For 9 crystals of space group R-3m I calculated the elastic constant C33, elastic constant C12 and formation energy with MACE-MPA-0, running the calculations in MACE 0.3.16. The table lists the results.

```
crystal,C33 (GPa),C12 (GPa),formation energy (eV/atom)
Na2Li2TeO,56.3,41,-0.96
ZnPb6Se7,71.4,60,-0.53
La2GaAgAu4,102.7,70,-0.63
InCd2Ag4Pd,124.5,66,-0.08
ZnCd2Ag4Pd,149.0,76,-0.09
VNiSi4,179.0,93,-0.24
Ga2In3N5,346.1,134,0.18
Ta6Co7,368.4,162,-0.24
Ga3In2N5,379.8,135,0.12
```

Most crystals with a higher elastic constant C33 also come out with a higher formation energy. This does not hold for Ta6Co7 and InCd2Ag4Pd: Ta6Co7 has the higher elastic constant C33 of the two, 368.4 GPa against 124.5 GPa, and still the lower formation energy, -0.24 eV/atom against -0.08 eV/atom.

Calculations of this kind do not show whether all of these crystals can be made, and some of them exist only on paper.